We calculated the density of states near the Fermi level, change in volume per atom and distance to the site's neighbours of 15 point defects in crystals that contain barium with r2SCAN in GPAW, and the table summarizes the results.

| crystal | crystal structure | defect | DOS within 0.4 eV of the Fermi level (states/eV per atom) | change in volume (%) | mean distance to neighbours (Å) |
|---|---|---|---|---|---|
| BaRu2As2 | I4/mmm | 25% Zn | 0.52 | -0.80 | 2.489 |
| BaPd2As2 | P4/mmm | 25% Sb | 0.48 | 4.22 | 2.781 |
| BaAlSi | P-6m2 | 25% Ga | 0.47 | 2.02 | 2.521 |
| BaSi2 | CdI2 type | 16.7% Ta | 0.43 | -1.37 | 2.758 |
| BaPtP | P2_13 | 25% Te | 0.42 | 7.17 | 2.743 |
| BaMoO3 | cubic perovskite | 16.7% N | 0.35 | -0.10 | 1.922 |
| BaBiO3 | C2/m | 16.7% C | 0.34 | 0.02 | 2.194 |
| BaAl9Fe2 | P6/mmm | 25% Au | 0.34 | 3.07 | 2.613 |
| Ba2Pd4BiAs3 | I4mm | 25% Cu | 0.30 | -1.35 | 2.547 |
| BaTaO3 | cubic perovskite | 25% Nb | 0.25 | 0.17 | 2.079 |
| BaAl4 | I4/mmm | 20% K | 0.24 | -0.71 | 3.559 |
| BaCuP | P6_3/mmc | Ge-doped, cell of 24 atoms | 0.22 | 1.39 | 2.486 |
| Ba2NbFeO6 | P4/mmm | 16.7% F | 0.14 | 2.13 | 2.069 |
| Ba2TaSnO6 | P4/mmm | 25% K | 0.08 | -4.43 | 2.931 |
| BaGa2H2 | P-3m1 | F-doped, cell of 30 atoms | 0.06 | 1.09 | 2.082 |

For this set of crystals, the density of states near the Fermi level does not follow the distance to the site's neighbours in any obvious way. The density of states near the Fermi level is highest for BaRu2As2 with 25% Zn (0.52 states/eV per atom) and lowest for F-doped BaGa2H2 (0.06 states/eV per atom).